# Crystals with the Heusler structure: lattice parameter a and maximum zone-centre phonon frequency without LO shift

In this exercise we look at 19 crystals with the Heusler structure. Their lattice parameter a and maximum zone-centre phonon frequency without LO shift were calculated with PET-OMat-S, using UPET, and are listed in the table.

```
crystal	a (Å)	max. phonon at Γ, no LO shift (cm⁻¹)
Li2LaIn	7.12	310.12
YTlAu2	7.10	92.00
Li2MgTl	6.75	308.32
MgZn2Ag	6.44	226.11
MnAlAu2	6.38	198.97
TaAgIr2	6.35	186.92
TaV2W	6.25	246.04
TiCo2Bi	6.23	176.23
MgZn2Cu	6.19	269.22
Ni2AuSn	6.19	187.89
AlOs2W	6.17	291.40
Al2CoAu	6.08	276.44
InCo2Ge	6.07	203.15
V2RuRe	6.05	242.78
NbCo2Ir	6.00	145.78
MnAlCu2	5.92	276.01
AlCu2Ru	5.92	266.44
AlNi2Mo	5.90	294.17
Ni2CuMo	5.81	231.63
```

Li2LaIn has the highest maximum zone-centre phonon frequency without LO shift in the table, 310.12 cm⁻¹, and YTlAu2 the lowest, 92.00 cm⁻¹. No clear connection between maximum zone-centre phonon frequency without LO shift and lattice parameter a appears among the crystals listed. A mean maximum zone-centre phonon frequency without LO shift of 188.82 cm⁻¹ is found for the 4 crystals that contain gold, and one of 244.95 cm⁻¹ for the others.